## Calculated density of states near the Fermi level and work function of films with (101) faces that contain copper

For 6 films with (101) faces that contain copper, the density of states near the Fermi level and work function have been calculated with r2SCAN, using GPAW. The results are collected in the table below. Before the present calculations, PBEsol had been used to relax the crystal structures.

<table>
<tr><th>crystal</th><th>crystal structure</th><th>film</th><th>DOS within 0.2 eV of the Fermi level (states/eV per atom)</th><th>work function (eV)</th></tr>
<tr><td>ScCuSb(101)</td><td>–</td><td>7 Å, Cu at the surface</td><td>0.341</td><td>4.304</td></tr>
<tr><td>AlCu(101)</td><td>P4/mmm</td><td>10.7 Å</td><td>0.215</td><td>4.526</td></tr>
<tr><td>Al4CuPt(101)</td><td>P4/mmm</td><td>10.1 Å</td><td>0.373</td><td>4.121</td></tr>
<tr><td>TlCu2Se2(101)</td><td>I4/mmm</td><td>11.0 Å</td><td>0.426</td><td>5.346</td></tr>
<tr><td>CuO(101)</td><td>P4_2/mmc</td><td>5.0 Å</td><td>0.559</td><td>5.611</td></tr>
<tr><td>Al4CuRh(101)</td><td>–</td><td>8 Å, Rh at the surface</td><td>0.415</td><td>4.732</td></tr>
</table>

The highest density of states near the Fermi level in the table belongs to CuO(101) (0.559 states/eV per atom), the lowest to AlCu(101) (0.215 states/eV per atom). A higher density of states near the Fermi level is, for the most part, accompanied by a larger work function. The comparison of Al4CuPt(101) with AlCu(101) runs against this tendency. Although the density of states near the Fermi level of Al4CuPt(101) is higher, at 0.373 states/eV per atom compared with 0.215 states/eV per atom, its work function of 4.121 eV is smaller than the 4.526 eV of AlCu(101). Averaged over the 3 crystals that contain aluminium, the density of states near the Fermi level is 0.334 states/eV per atom. For the remaining crystals the mean is 0.442 states/eV per atom.